**Computed minimum optical phonon frequency and minimum direct gap for crystals that contain gallium**

The table below lists the minimum optical phonon frequency and minimum direct gap of 17 crystals that contain gallium, all calculated with PBEsol in the unnamed code.

\begin{tabular}{lrrr}
\hline
crystal & structure & min. optical phonon at Γ (cm⁻¹) & minimum direct gap (eV) \\
\hline
Ba2Sc3GaO8 & P3 & -112.43 & 3.47 \\
ScGaN2O8 & P-4 & -39.23 & 3.93 \\
NaGa2AgTe4 & I-4 & 20.64 & 0.72 \\
Al5GaSb6 & P3m1 & 30.64 & 0.66 \\
AlGa7Sb8 & P-4m2 & 31.82 & 0.15 \\
AlGa2Sb2As & P3m1 & 40.42 & 0.18 \\
Zn2GaAgTe4 & I-42m & 41.90 & 0.73 \\
Zn2GaAgSe4 & I-42m & 44.71 & 0.69 \\
Al4GaAs4P & R3m & 50.79 & 1.24 \\
AlGaCdSe4 & I-4 & 62.80 & 1.78 \\
Ga4AsP3 & Amm2 & 65.69 & 1.26 \\
AlGa2In3P6 & C222 & 72.58 & 1.15 \\
LiGaMo2O8 & P-1 & 73.86 & 3.45 \\
Ga3SbN2 & Cmc2\_1 & 78.24 & 1.09 \\
Al3GaAsP3 & Pmm2 & 82.55 & 1.41 \\
GaCuS2 & I-42d & 83.63 & 0.80 \\
La2GaInO6 & R3 & 120.23 & 3.75 \\
\hline
\end{tabular}

The highest minimum optical phonon frequency in the table was found for La2GaInO6, at 120.23 cm⁻¹. The lowest minimum optical phonon frequency was that of Ba2Sc3GaO8, at -112.43 cm⁻¹. No clear relation between the minimum optical phonon frequency and the minimum direct gap was seen in this table. The minimum optical phonon frequency of AlGa2In3P6 (72.58 cm⁻¹) was close to that of LiGaMo2O8 (73.86 cm⁻¹). Their minimum direct gap still differed clearly, at 1.15 eV against 3.45 eV. In the phonon table, a minus sign marked an imaginary frequency. A structure with such a frequency was not stable in this form.